The mean nearest-neighbour distance and formation energy given here for 9 crystals of four elements are computed values. They come from PBE+D3(BJ) calculations carried out with SIESTA. The mean atomic mass is not a calculated result. It follows directly from the chemical formula.

| crystal | structure | mean atomic mass (u) | mean nearest-neighbour distance (Å) | formation energy (eV/atom) |
|---|---|---|---|---|
| Hg8Te6SeS | Amm2 | 155 | 2.683 | -0.169 |
| BiAsTe2Se | R3m | 124 | 2.956 | -0.182 |
| In4Te2SeS | P3m1 | 103 | 2.749 | -0.401 |
| In4TeSe2S | P3m1 | 97 | 2.700 | -0.468 |
| MgHgTeSe | R3m | 108 | 2.670 | -0.549 |
| MgZnCd2Se4 | P1 | 79 | 2.552 | -0.719 |
| ZnCdSnO4 | Pmma | 51 | 2.054 | -1.465 |
| CsRb3As4O8 | Pm | 51 | 2.070 | -1.522 |
| MgZnCdO3 | Cmc2_1 | 42 | 2.025 | -1.731 |

Of all crystals listed, BiAsTe2Se has the largest mean nearest-neighbour distance (2.956 Å). MgZnCdO3 has the smallest mean nearest-neighbour distance (2.025 Å). In this table, formation energy and mean nearest-neighbour distance mostly rise together. A few crystals may depart from this. Hg8Te6SeS and In4Te2SeS run against this trend. Hg8Te6SeS has the higher formation energy (-0.169 eV/atom against -0.401 eV/atom). Yet its mean nearest-neighbour distance is smaller, at 2.683 Å against 2.749 Å.